Table of formation energy and lattice parameter a for crystals of space group R3c that contain oxygen

The following table contains the formation energy and lattice parameter a of 6 crystals of space group R3c that contain oxygen. These values were obtained by calculation with LDA, run in GPAW 26.7.0. The mean atomic mass was determined from the chemical formula and not from the calculations.

| crystal | formation energy (eV/atom) | a (Å) | mean atomic mass (u) |
|---|---|---|---|
| ZnSnO3 | −1.8789 | 5.21 | 46.4 |
| NaSbO3 | −1.8836 | 5.39 | 38.5 |
| AlInO3 | −2.6045 | 5.10 | 38.0 |
| NaNbO3 | −2.8717 | 5.40 | 32.8 |
| NaTaO3 | −2.9739 | 5.42 | 50.4 |
| LiTaO3 | −3.0373 | 5.09 | 47.2 |

The lattice parameter a ranged from 5.09 Å for LiTaO3 to 5.42 Å for NaTaO3. Knowing the formation energy of a crystal in this table gave little indication of its lattice parameter a. For the 3 crystals in the table that contain sodium, the lattice parameter a averaged 5.40 Å. The remaining crystals averaged 5.13 Å.